On the work function and density of states near the Fermi level of films that contain germanium

Collected below are the work function and density of states near the Fermi level of 11 films that contain germanium, obtained from LDA calculations carried out with VASP 6.6.1.

| crystal | crystal structure | film | work function (eV) | DOS within 0.2 eV of the Fermi level (states/eV per atom) |
|---|---|---|---|---|
| NiPdSiGe(010) | Pmn2_1 | 11.1 Å | 5.00 | 0.5 |
| W3Mo3Ge4P2(10-10) | – | 8 Å, P at the surface | 4.91 | 0.8 |
| Co2NiGe2(11-20) | P3m1 | 7.7 Å | 5.07 | 1.1 |
| Si4GeC(010) | Imm2 | 7.3 Å | 4.95 | 0.2 |
| Ta10Ge2As3P5(010) | – | 8 Å, Ge at the surface | 4.86 | 0.6 |
| W3Si4Ge2(100) | – | 12 Å, Si at the surface | 4.91 | 0.4 |
| NiGe(100) | Pnma | 7.9 Å | 4.89 | 0.5 |
| Ti2Si2GeSn(010) | – | 8 Å, Sn at the surface | 4.70 | 0.7 |
| Pt4Si2GePb(100) | – | 7 Å, Pb at the surface | 4.67 | 0.4 |
| Pd2Ge(10-10) | P-62m | 17.3 Å | 5.02 | 0.3 |
| CdGeTe2(100) | – | 12 Å, Cd at the surface | 4.84 | 0.3 |

No clear relation between work function and density of states near the Fermi level emerges from this table. Of the crystals listed, Co2NiGe2(11-20) has the highest density of states near the Fermi level, at 1.1 states/eV per atom, and Si4GeC(010) the lowest, at 0.2 states/eV per atom.